**Substitution energy, change in volume per atom and distance to the site's neighbours of sulfur-doped crystals from calculation**

All values of substitution energy, change in volume per atom and distance to the site's neighbours in the table refer to 9 sulfur-doped crystals and were computed with SevenNet 0.13.0 at the SevenNet-l3i5 level.

| crystal | crystal structure | defect | substitution energy (eV) | change in volume (%) | mean distance to neighbours (Å) |
|---|---|---|---|---|---|
| GaCdSbSe | R3m | S-doped, cell of 52 atoms | -0.347 | -0.831 | 2.6049 |
| SrBi2O6 | P-31m | S-doped, cell of 27 atoms | 1.759 | 2.854 | 2.5316 |
| PdSe2 | Pa-3 | S-doped, cell of 24 atoms | 0.173 | -0.904 | 2.5217 |
| Ga3As2P | Cm | S-doped, cell of 24 atoms | -0.315 | -0.384 | 2.5117 |
| ThBaTe4 | C2/m | S-doped, cell of 36 atoms | -0.343 | -1.038 | 2.5053 |
| MgTi2O5 | Cmcm | S-doped, cell of 48 atoms | 4.443 | 2.118 | 2.3893 |
| Ba2IrO4 | I4/mmm | S-doped, cell of 35 atoms | 1.815 | 2.657 | 2.3548 |
| Ba2CuO3 | Immm | S-doped, cell of 30 atoms | 2.337 | 4.187 | 2.2722 |
| GeSe2 | I-42d | S-doped, cell of 48 atoms | -0.051 | -0.491 | 2.2714 |

Of all entries, S-doped Ba2CuO3 shows the largest change in volume per atom, 4.187 %, and S-doped ThBaTe4 the smallest, -1.038 %. Across the table, the change in volume per atom generally follows the substitution energy: where the substitution energy is higher, the change in volume per atom is usually larger too. Not all pairs follow the trend. For S-doped PdSe2, the substitution energy is higher than for S-doped Ga3As2P (0.173 eV against -0.315 eV), while the change in volume per atom of S-doped PdSe2 (-0.904 %) is smaller than that of S-doped Ga3As2P (-0.384 %). For the 4 crystals that contain oxygen, the mean change in volume per atom amounts to 2.954 %, whereas the other crystals have a mean of -0.730 %.

The defects considered here are neutral, with energies given for atoms exchanged with the pure elements.